Calculated density of states near the Fermi level and defect formation energy of point defects in crystals that contain carbon

The table lists 16 point defects in crystals that contain carbon. For each, it gives the density of states near the Fermi level and defect formation energy. The values were calculated with PBEsol in GPAW 26.7.0.

\begin{tabular}{lrrrr}
\hline
crystal & crystal structure & defect & DOS within 0.4 eV of the Fermi level (states/eV per atom) & defect formation energy (eV) \\
\hline
Al8C3N4 & R-3m & Al-on-C antisite (6-fold site), cell of 45 atoms & 0.1 & 5.344 \\
SiC & Imm2 & Si-on-C antisite (site 3 of 3), cell of 30 atoms & 0.2 & -1.406 \\
Si5Ge5SnC & Pm & C-on-Ge antisite (site 1 of 5), cell of 24 atoms & 0.2 & 2.067 \\
Si7C & Cm & C-on-Si antisite (site 6 of 7), cell of 32 atoms & 0.2 & 2.715 \\
Si2GeC & Pm & Ge vacancy (site 1 of 2), cell of 31 atoms & 0.2 & 1.316 \\
Hf4BC3 & Pm-3m & Hf interstitial, cell of 33 atoms & 0.2 & 8.605 \\
Hf2TiC3 & P-3m1 & C interstitial, cell of 25 atoms & 0.2 & 2.776 \\
CaB3C3 & R3m & B vacancy, cell of 27 atoms & 0.2 & 1.119 \\
ScTaC2 & P6\_3/mmc & C vacancy, cell of 31 atoms & 0.3 & 0.446 \\
YCI & – & I vacancy, sheet, cell of 23 atoms & 0.3 & 2.787 \\
Ta2Nb3CN4 & Cm & Nb vacancy (next to 3 C and 3 N), cell of 29 atoms & 0.3 & 4.486 \\
Hf2MoSiC4 & P3m1 & Si-on-Mo antisite, cell of 32 atoms & 0.3 & 0.008 \\
HfTa2NbC4 & P2/m & Hf-on-Ta antisite (site 2 of 2), cell of 32 atoms & 0.3 & -0.499 \\
WMoC2 & Pmm2 & Mo vacancy, cell of 31 atoms & 0.3 & 6.555 \\
Ti2AlC & P6\_3/mmc & C vacancy, cell of 31 atoms & 0.5 & 3.014 \\
MoSiC2 & P-4m2 & Si-on-Mo antisite, cell of 32 atoms & 0.6 & -1.646 \\
\hline
\end{tabular}

Defect formation energy and density of states near the Fermi level showed no clear relation in this table. The Hf interstitial in Hf4BC3 had the highest defect formation energy in the table, 8.605 eV. The Si-on-Mo antisite in MoSiC2 had the lowest, −1.646 eV. Among the crystals that contain silicon, 6 in all, the defect formation energy averaged 0.509 eV. The remaining crystals averaged 3.463 eV. The defect energies were for neutral defects, with atoms exchanged with the pure elements.